Crystals of space group R3m: mean nearest-neighbour distance and density

The mean nearest-neighbour distance and density of 17 crystals of space group R3m are shown below. They were computed with UPET at the PET-OMAD-S level. The mean atomic mass is not a calculated result. It follows from the chemical formula.

```
crystal         mean nearest-neighbour distance (Å)  mean atomic mass (u)  density (g/cm³)
In4As3N                                      2.4553                 87.26            5.834
CuAgPdSn                                     2.6530                 99.14           10.351
Ga4In3As5P2                                  2.4609                 75.71            5.179
Ge2SnPb                                      2.6728                117.79            6.498
Zn3Hg2SeS4                                   2.3672                 80.45            6.032
ZrHfCN                                       2.2790                 73.93           10.202
Al8Sb3AsP4                                   2.4317                 48.75            3.409
ZnGaTlO4                                     1.9997                 57.64            7.813
Mg2PBr                                       2.4927                 39.87            2.462
Ga2In5As6P                                   2.5462                 85.29            5.389
Si2Ge5Sn                                     2.4498                 67.25            4.789
ZnO                                          1.9705                 40.69            5.724
HgS                                          2.5420                116.33            7.631
ZnHgSeS                                      2.4313                 94.25            6.592
NiIrRu2Si8                                   2.3942                 56.48            6.497
ZnSnN2                                       2.0397                 53.03            6.516
Ga4In4Bi4SbAs3                               2.6559                120.04            6.495
```

The mean nearest-neighbour distance of Ge2SnPb is 2.6728 Å. This is the largest value in the table. The mean nearest-neighbour distance of ZnO is the smallest, at 1.9705 Å. The table shows a tendency. The larger the mean nearest-neighbour distance, the higher the mean atomic mass, in most cases. Mg2PBr and Zn3Hg2SeS4 are an exception. Mg2PBr has the larger mean nearest-neighbour distance (2.4927 Å against 2.3672 Å). Yet its mean atomic mass is lower, at 39.87 u against 80.45 u. Ga4In3As5P2 is another exception. Its mean nearest-neighbour distance of 2.4609 Å is larger than that of ZnHgSeS (2.4313 Å), yet its mean atomic mass of 75.71 u is lower than the 94.25 u of ZnHgSeS. The mean nearest-neighbour distance is almost equal for In4As3N (2.4553 Å) and Al8Sb3AsP4 (2.4317 Å). The mean atomic mass is not: 87.26 u against 48.75 u.